### Crystals that contain niobium: elastic constant C44, minimum optical phonon frequency and Poisson's ratio

The table lists the elastic constant C44, minimum optical phonon frequency and Poisson's ratio of 9 crystals that contain niobium, all calculated with r2SCAN in the unnamed code.

<table>
<tr><th>crystal</th><th>C44 (GPa)</th><th>min. optical phonon at Γ (cm⁻¹)</th><th>Poisson's ratio</th></tr>
<tr><td>Nb4GeC3 (P-43m)</td><td>4.3</td><td>118.96</td><td>0.46</td></tr>
<tr><td>Nb2CuRu (I4/mmm)</td><td>100.4</td><td>150.86</td><td>0.40</td></tr>
<tr><td>TiNbSi (P3m1)</td><td>51.8</td><td>195.85</td><td>0.38</td></tr>
<tr><td>TaNbMo (P3m1)</td><td>77.4</td><td>138.70</td><td>0.37</td></tr>
<tr><td>TiNbCo6 (P-6m2)</td><td>113.2</td><td>142.93</td><td>0.28</td></tr>
<tr><td>NbVCS (R3m)</td><td>96.0</td><td>199.90</td><td>0.28</td></tr>
<tr><td>Zr2TiNbN4 (P4/mmm)</td><td>134.6</td><td>150.35</td><td>0.26</td></tr>
<tr><td>TiNb2MoN4 (P3m1)</td><td>218.1</td><td>132.38</td><td>0.23</td></tr>
<tr><td>HfTaNb2C4 (P4/mmm)</td><td>188.1</td><td>149.34</td><td>0.21</td></tr>
</table>

Of the crystals in the table, TiNb2MoN4 has the highest elastic constant C44, at 218.1 GPa, and Nb4GeC3 the lowest, at 4.3 GPa. On the whole, the elastic constant C44 is lower where the Poisson's ratio is higher. A departure from this is found for Nb2CuRu and TaNbMo. Although the Poisson's ratio of Nb2CuRu is higher (0.40 versus 0.37), its elastic constant C44 is higher (100.4 GPa versus 77.4 GPa).